This section looks at 11 films with (11-20) faces. For each of them, the mean nearest-neighbour distance and surface energy were calculated with MACE-MPA-0, using MACE 0.3.16.

```
crystal             crystal structure    film  mean nearest-neighbour distance (Å)  surface energy (J/m²)
AlAg(11-20)                      R-3m   8.9 Å                                 2.69                   0.86
GaBP2(11-20)                     P3m1   7.0 Å                                 2.04                   0.38
CaEu(11-20)                   WC type  11.7 Å                                 3.90                   0.44
Ti2O(11-20)                 CdI2 type   7.4 Å                                 2.06                   1.83
ScBN2(11-20)                     P3m1   4.6 Å                                 1.62                   0.02
TaNbC2(11-20)                   P-6m2   7.8 Å                                 2.16                   2.73
Al3Ga2SbAs4(11-20)                R3m   8.1 Å                                 2.48                   0.55
CdZnS2(11-20)                     R3m   8.0 Å                                 2.37                   0.31
CrMoCN(11-20)                    P3m1   7.0 Å                                 1.98                   2.18
SrTa2O6(11-20)                  P-31m   5.3 Å                                 1.96                   0.73
YCuO2(11-20)                     R-3m   7.0 Å                                 1.92                   0.93
```

For this set of crystals, the surface energy does not follow the mean nearest-neighbour distance in any obvious way. Of the crystals in the table, TaNbC2(11-20) has the highest surface energy, at 2.73 J/m², and ScBN2(11-20) has the lowest surface energy, at 0.02 J/m². With 1.98 Å and 1.96 Å, CrMoCN(11-20) and SrTa2O6(11-20) are very close in mean nearest-neighbour distance. Their surface energy, however, is 2.18 J/m² for CrMoCN(11-20) and 0.73 J/m² for SrTa2O6(11-20).